Calculated mean nearest-neighbour distance and density of states near the Fermi level of films with (001) faces

I calculated the mean nearest-neighbour distance and density of states near the Fermi level of 15 films with (001) faces with PBE in VASP 6.6.1 and list the results in the table below.

| crystal | crystal structure | film | mean nearest-neighbour distance (Å) | DOS within 0.2 eV of the Fermi level (states/eV per atom) |
|---|---|---|---|---|
| HfC(001) | – | 9 Å, Hf at the surface | 2.2732 | 0.153 |
| LuScSb2(001) | – | 12 Å, Lu at the surface | 2.9511 | 0.195 |
| Ag(001) | fcc | 8.3 Å | 2.9021 | 0.279 |
| CuAsS(001) | Pnma | 5.5 Å | 2.1786 | 0.323 |
| TaC(001) | rock salt | 11.2 Å | 2.1868 | 0.334 |
| CdNiO2(001) | – | 8 Å, Cd at the surface | 1.9913 | 0.476 |
| ZrTaSi4(001) | – | 9 Å, Zr at the surface | 2.5844 | 0.562 |
| Nb2MnSi6(001) | C222 | 6.5 Å | 2.4898 | 0.677 |
| NiSbS(001) | P2_13 | 6.0 Å | 2.3538 | 0.698 |
| Pt2Mo(001) | Immm | 16.7 Å | 2.7280 | 0.819 |
| Hf5Te4(001) | I4/m | 7.6 Å | 2.8859 | 0.919 |
| Mo(001) | bcc | 11.1 Å | 2.6777 | 0.990 |
| Fe(001) | bcc | 5.7 Å | 2.4362 | 1.374 |
| Co(001) | Fd-3m | 4.3 Å | 2.2841 | 1.413 |
| Pt(001) | fcc | 7.9 Å | 2.7644 | 1.896 |

Within this table, the density of states near the Fermi level and the mean nearest-neighbour distance appear to be unrelated. I find the largest mean nearest-neighbour distance for LuScSb2(001) and the smallest for CdNiO2(001), at 2.9511 Å and 1.9913 Å respectively.